Crystals of the Cu3Au type that contain aluminium compared by elastic constant C11, mean nearest-neighbour distance and Poisson's ratio

The table below lists the elastic constant C11, mean nearest-neighbour distance and Poisson's ratio of 9 crystals of the Cu3Au type that contain aluminium, all calculated with PET-OMat-S in UPET.

```
crystal  C11 (GPa)  mean nearest-neighbour distance (Å)  Poisson's ratio
LuAl3        162.4                                 2.97            0.187
ZrAl3        172.9                                 2.91            0.249
MnAl3        174.2                                 2.74            0.259
LiAl3         99.5                                 2.84            0.268
La3Al         50.6                                 3.52            0.281
Al3Co        210.2                                 2.68            0.298
AlNi3        246.1                                 2.51            0.304
Al3Rh        207.7                                 2.74            0.338
AlPt3        286.2                                 2.77            0.339
```

A higher elastic constant C11 mostly goes with a smaller mean nearest-neighbour distance in this table, although the trend is not strict. Not every crystal fits, though. AlPt3 has a higher elastic constant C11 than Al3Co (286.2 GPa against 210.2 GPa), yet a larger mean nearest-neighbour distance (2.77 Å against 2.68 Å). Looking down the mean nearest-neighbour distance column, the largest value belongs to La3Al (3.52 Å) and the smallest to AlNi3 (2.51 Å).